For 10 crystals that contain silver, the table gives the maximum atomic spin moment and degree of spin polarisation near the Fermi level. The values come from calculations with r2SCAN, carried out in VASP. Before these calculations, the structures were relaxed with PBEsol.

```
crystal            max. spin moment of an atom (μB)  degree of spin polarisation (%)
NiAg (P4/mmm)                                  0.42                            67.03
Y2CoAg (P4/mmm)                                1.36                            20.75
Li4In2CoAg (R3m)                               1.85                            23.56
VAgSeO (Pmm2)                                  1.91                            88.32
CoAg3 (Pmmm)                                   2.08                            46.44
ErAg4Re (F-43m)                                2.85                            22.85
SrMnAgAs2 (I-4m2)                              3.99                            76.15
MnAg3 (Pmm2)                                   4.11                            32.36
LaMnAg2 (P4/mmm)                               4.15                            13.50
TbCoAgB2 (I-4m2)                               5.96                            32.42
```

Sorting the crystals by maximum atomic spin moment leaves their degrees of spin polarisation near the Fermi level without a recognizable pattern. At 88.32 %, the degree of spin polarisation near the Fermi level of VAgSeO is the highest in the table. At the other end stands LaMnAg2, with 13.50 %.